## Calculated electron affinity, mean nearest-neighbour distance and minimum direct gap for films that contain silicon

Calculations with PBE, run in VASP, gave the electron affinity, mean nearest-neighbour distance and minimum direct gap of 13 films that contain silicon, which are listed in the table.

```
crystal         crystal structure                     film  electron affinity (eV)  mean nearest-neighbour distance (Å)  minimum direct gap (eV)
SiSnC2(11-20)                P3m1                    8.4 Å                    4.51                                 1.96                      0.3
MgSiN2(110)                 I-42d                    6.5 Å                    2.92                                 1.79                      2.6
ZnSiN2(100)                Pna2_1                    7.9 Å                    3.56                                 1.76                      2.0
SiO2(100)                  rutile                   19.0 Å                    3.92                                 1.76                      4.4
HfSiC2(11-20)              P6_3mc                    8.3 Å                    2.73                                 1.93                      1.1
SiGeO4(100)               P-42_1m                    8.7 Å                    5.58                                 1.78                      2.8
Mg2Si(110)                      –  11 Å, Mg at the surface                    3.71                                 2.72                      0.4
TiSiC2(11-20)              P6_3mc                    6.5 Å                    3.57                                 1.88                      0.8
CeFeSi(100)                P4/nmm                    4.0 Å                    3.05                                 2.19                      0.2
LaTaSi2O8(100)              I-4m2                   10.4 Å                    4.02                                 1.74                      3.0
ZrSiO4(001)                I4_1/a                    8.0 Å                    3.36                                 1.74                      4.1
TiSiO4(100)                  Cmmm                    9.4 Å                    6.78                                 1.79                      0.7
HfSiO4(001)                I4_1/a                    7.9 Å                    2.86                                 1.74                      4.7
```

A larger mean nearest-neighbour distance tended to go with a smaller minimum direct gap in this set. The tendency did not hold for SiO2(100) and LaTaSi2O8(100). Although the mean nearest-neighbour distance of SiO2(100) was larger (1.76 Å, compared with 1.74 Å), its minimum direct gap came out larger (4.4 eV, compared with 3.0 eV). A nearly equal mean nearest-neighbour distance did not mean a similar minimum direct gap: SiO2(100) (1.76 Å) and TiSiO4(100) (1.79 Å) gave a minimum direct gap of 4.4 eV and 0.7 eV, respectively.